# Calculated values of Debye temperature, longitudinal speed of sound, band gap and shear modulus for crystals that contain germanium

The table reports Debye temperature, longitudinal speed of sound, band gap and shear modulus for 14 crystals that contain germanium. These values were not measured but calculated, with PBEsol in VASP 6.6.1.

```
crystal      structure  elastic Debye temperature (K)  longitudinal speed of sound (km/s)  band gap (eV)  shear modulus (GPa)
Si5GeSn2          Amm2                          385.0                               5.770          0.000                44.26
TaGe         rock salt                          301.9                               4.615          0.000                66.33
Ca3GeP           Pm-3m                          324.2                               5.276          0.000                22.97
ScNi2Ge2        I4/mmm                          340.5                               5.268          0.000                43.12
Ge3SeS2          P-3m1                          390.1                               5.265          0.000                51.95
GeSn              P3m1                          226.7                               3.855          0.000                24.18
Si3Ge            P-4m2                          520.9                               7.266          0.243                59.30
GeSn5N8          F-43m                          544.6                               6.681          0.374               107.41
MgGeAs2          I-42d                          279.9                               4.663          0.679                24.87
Ti4NiPt3Ge4      P-43m                          357.1                               5.256          0.721                70.14
GeSn3O8            R-3                          590.2                               7.097          0.844               111.19
Ti2GeSnO8         Immm                          663.9                               8.074          1.517               104.46
MgCdGe2O6           R3                          538.2                               6.700          2.475                74.84
Si3GeO8           Pmmm                         1020.0                              10.500          3.892               186.83
```

In most cases, the shear modulus is higher where the Debye temperature is higher. The tendency does not hold for Si5GeSn2 and TaGe. With a Debye temperature of 385.0 K, Si5GeSn2 exceeds TaGe (301.9 K), but its shear modulus, 44.26 GPa, is lower than that of TaGe, 66.33 GPa. A further exception is given by Ca3GeP and MgGeAs2: Ca3GeP has the higher Debye temperature (324.2 K against 279.9 K), yet its shear modulus of 22.97 GPa is lower than that of MgGeAs2 (24.87 GPa). For the remaining crystals the mean shear modulus is 51.45 GPa, whereas for the 4 crystals that contain oxygen it is 119.33 GPa. Values of the shear modulus range from 22.97 GPa for Ca3GeP to 186.83 GPa for Si3GeO8. It should be kept in mind that such calculations do not establish whether each of these crystals can be synthesized. Some are known only as computed structures.